# Table of formation energy and volume per atom for crystals that contain boron

The table covers 8 crystals that contain boron. Their formation energy and volume per atom were not measured but calculated, using PBEsol as implemented in VASP. The mean atomic mass in the table was not a result of the calculations but followed from the formula.

| crystal | formation energy (eV/atom) | volume per atom (Å³) | mean atomic mass (u) |
|---|---|---|---|
| In2BSb2P (Imm2) | 0.284 | 25.2 | 85.8 |
| CrAl2B2 (Imm2) | 0.082 | 11.4 | 25.5 |
| CoReB (Pnma) | -0.336 | 9.7 | 85.3 |
| AlInBSb3 (Cc) | 0.183 | 26.5 | 86.3 |
| Al3B2As2N3 (R3m) | -0.472 | 12.3 | 29.4 |
| InB4Sb5 (R3m) | 0.396 | 20.8 | 76.7 |
| GaInB2N4 (I-4) | -0.570 | 8.9 | 32.8 |
| InBSbP (R3m) | 0.126 | 21.5 | 69.6 |

The highest formation energy in the table belonged to InB4Sb5 (0.396 eV/atom), the lowest to GaInB2N4 (-0.570 eV/atom). A higher formation energy tended to go with a larger volume per atom in this table. InB4Sb5 and AlInBSb3 did not fit this. The formation energy of InB4Sb5 was higher (0.396 eV/atom against 0.183 eV/atom), but its volume per atom, 20.8 Å³, was smaller than the 26.5 Å³ of AlInBSb3.

These calculations did not show whether all of these crystals can be made, and some of them exist only on paper.